# Table of density and volume per atom for crystals of space group P4/mmm

This table gives calculated density and volume per atom for 6 crystals of space group P4/mmm. The calculations used r2SCAN and were run in the unnamed plane-wave code. As a quantity determined by the formula, the mean atomic mass is not among the calculated results.

```
crystal  density (g/cm³)  mean atomic mass (u)  volume per atom (Å³)
NaScTe2              4.9                  80.8                 27.39
La2AsN               6.2                  91.7                 24.74
InSb                 6.8                 118.3                 28.92
CuAu                14.9                 130.3                 14.53
FePt                15.0                 125.5                 13.92
Ta4O                15.9                 148.0                 15.42
```

- At 28.92 Å³, InSb has the largest volume per atom in the table, and FePt, at 13.92 Å³, has the smallest.
- Across the table, the density is usually lower where the volume per atom is larger.
- Compared with NaScTe2, InSb has a larger volume per atom (28.92 Å³ versus 27.39 Å³) but a higher density (6.8 g/cm³ versus 4.9 g/cm³), contrary to the general pattern.
- The higher density of InSb compared with NaScTe2 comes entirely from atomic mass. Its atoms average 118.3 u, those of NaScTe2 80.8 u, and this more than makes up for the larger volume per atom of InSb.